# Calculated lattice parameter c and formation energy of crystals of space group P6_3 that contain sulfur

Calculations with MACE-MPA-0 in MACE 0.3.16 were carried out for 8 crystals of space group P6_3 that contain sulfur. The table gives the resulting lattice parameter c and formation energy. The mean atomic mass listed in the table is not a calculated result. It follows directly from the chemical formula.

```
crystal     c (Å)  formation energy (eV/atom)  mean atomic mass (u)
CsLiSO4    9.0754                     -2.0548                    34
RbLiSO4    8.9755                     -2.0604                    27
KLiSO4     8.8216                     -2.0631                    20
NaLiSO4    8.4509                     -1.9852                    18
LiAgSO4    8.4125                     -1.4948                    30
La3AgSnS7  6.0818                     -1.5171                    72
La3AgGeS7  5.9108                     -1.5337                    68
La3AgSiS7  5.8426                     -1.6234                    65
```

A higher formation energy generally goes together with a smaller lattice parameter c in this table. The tendency does not hold for LiAgSO4 and La3AgSiS7. Although the formation energy of LiAgSO4 is higher (-1.4948 eV/atom, compared with -1.6234 eV/atom), its lattice parameter c of 8.4125 Å is larger than the 5.8426 Å of La3AgSiS7.

Another exception concerns CsLiSO4 and KLiSO4. Of the two, CsLiSO4 has the higher formation energy, -2.0548 eV/atom as opposed to -2.0631 eV/atom. Its lattice parameter c, however, is larger than that of KLiSO4, at 9.0754 Å against 8.8216 Å. Averaged over the 3 crystals that contain lanthanum, the lattice parameter c is 5.9451 Å. For the others the average is 8.7472 Å. The largest lattice parameter c in the table belongs to CsLiSO4, at 9.0754 Å. The smallest belongs to La3AgSiS7, at 5.8426 Å.